In this example, 10 crystals of space group Cmmm are compared. Their degree of spin polarisation near the Fermi level, net spin moment per atom and density of states near the Fermi level were calculated with vdW-DF-C09, using SIESTA. Before these calculations, the crystal structures had been relaxed with PBEsol. No calculation is needed for the mean atomic mass, since it follows from the formula of each crystal.

<table>
<tr><th>crystal</th><th>degree of spin polarisation (%)</th><th>net moment per atom (μB)</th><th>DOS within 0.2 eV of the Fermi level (states/eV per atom)</th><th>mean atomic mass (u)</th></tr>
<tr><td>TaCrO4</td><td>97.37</td><td>0.5</td><td>0.127</td><td>49.49</td></tr>
<tr><td>VSnO4</td><td>99.97</td><td>0.2</td><td>0.315</td><td>38.94</td></tr>
<tr><td>CoCu3</td><td>51.43</td><td>0.4</td><td>0.713</td><td>62.39</td></tr>
<tr><td>CoAg3</td><td>65.43</td><td>0.4</td><td>0.836</td><td>95.64</td></tr>
<tr><td>MnFe2Ni5</td><td>9.82</td><td>1.4</td><td>0.943</td><td>57.51</td></tr>
<tr><td>Fe7Ni</td><td>19.88</td><td>2.0</td><td>1.002</td><td>56.20</td></tr>
<tr><td>Co2NiPt</td><td>66.79</td><td>1.1</td><td>1.125</td><td>92.91</td></tr>
<tr><td>MnCo2Ni5</td><td>32.41</td><td>1.1</td><td>1.233</td><td>58.28</td></tr>
<tr><td>MnNi5Pt2</td><td>38.00</td><td>0.8</td><td>1.423</td><td>92.32</td></tr>
<tr><td>CoRh3</td><td>33.23</td><td>0.5</td><td>1.768</td><td>91.92</td></tr>
</table>

In general, the degree of spin polarisation near the Fermi level tends to be lower where the net spin moment per atom is larger. This is a tendency, not a strict rule. The trend does not hold everywhere. Compared with CoRh3, Co2NiPt has a larger net spin moment per atom (1.1 μB against 0.5 μB), but its degree of spin polarisation near the Fermi level is higher (66.79 % against 33.23 %). The 5 crystals that contain nickel have a mean net spin moment per atom of 1.3 μB. For the others, a mean of 0.4 μB is found.